We calculated the minimum direct gaps of 15 crystals of four elements with r2SCAN, using VASP, and the results are collected in the table. For the structures themselves we relied on a previous relaxation with PBE. The mean atomic mass in the table is taken from the formula rather than from the calculations.

```
crystal             minimum direct gap (eV)  mean atomic mass (u)
Rb3K3Ag2O2 (P-4m2)                    0.399                 62.14
AlFe2BiO6 (R3)                        1.400                 44.36
Tl6SbAsO6 (Cm)                        1.547                108.50
BaAg2SnSe4 (I222)                     0.660                 98.46
Ga7Sb3As3P (P1)                       0.456                 79.22
TiMn2SnO6 (R3)                        1.375                 37.24
MgZn3Cd2O6 (P3m1)                     0.430                 45.10
Na2SrSnO4 (P-6m2)                     1.380                 39.54
MgSnBi2O6 (Cm)                        3.540                 65.70
NaLiTa2O6 (Cmmm)                      3.210                 48.78
Zr2HfTiO8 (Pmm2)                      2.639                 44.73
YTaPb2O6 (P4/mmm)                     2.097                 78.03
NaScZr2O6 (Amm2)                      4.183                 34.64
GaInBi2O6 (P-6m2)                     2.262                 69.85
SrZr2PbO6 (P4/mmm)                    3.453                 57.33
```

Between the mean atomic mass and the minimum direct gap there is no clear relation in this table.

Calculations of this kind do not show whether all of these crystals can be made, and some of them exist only on paper.